### Values of band gap on the k-point mesh, net spin moment per atom outside the frozen 4f shells and volume per atom in a set of crystals that contain cobalt

For 6 crystals that contain cobalt, the band gap on the k-point mesh, net spin moment per atom outside the frozen 4f shells and volume per atom were calculated with PBE+U using VASP, and the results are collected below. Zero stands for any gap under 0.1 eV.

```
crystal             gap on the k-point mesh (eV)  net moment per atom, without frozen 4f (μB)  volume per atom (Å³)
Gd4Tb8Co5Bi (Immm)                          0.00                                          1.6                  25.2
SmGdCo17 (R3m)                              0.00                                          0.9                  12.8
BaTmCo4O7 (Cc)                              0.80                                          0.1                  13.7
PrCoO3 (Pnma)                               1.32                                          0.0                  12.0
Ho2CoPtO6 (P2_1/c)                          1.80                                          0.3                  11.7
Er2CoO4 (Cmce)                              2.13                                          0.0                  12.3
```

The volume per atom is usually smaller where the band gap on the k-point mesh is larger. BaTmCo4O7 runs against this trend: its band gap on the k-point mesh is larger than that of SmGdCo17 (0.80 eV against 0.00 eV), yet its volume per atom is larger (13.7 Å³ against 12.8 Å³). Gd4Tb8Co5Bi has the largest volume per atom (25.2 Å³) and Ho2CoPtO6 the smallest volume per atom (11.7 Å³).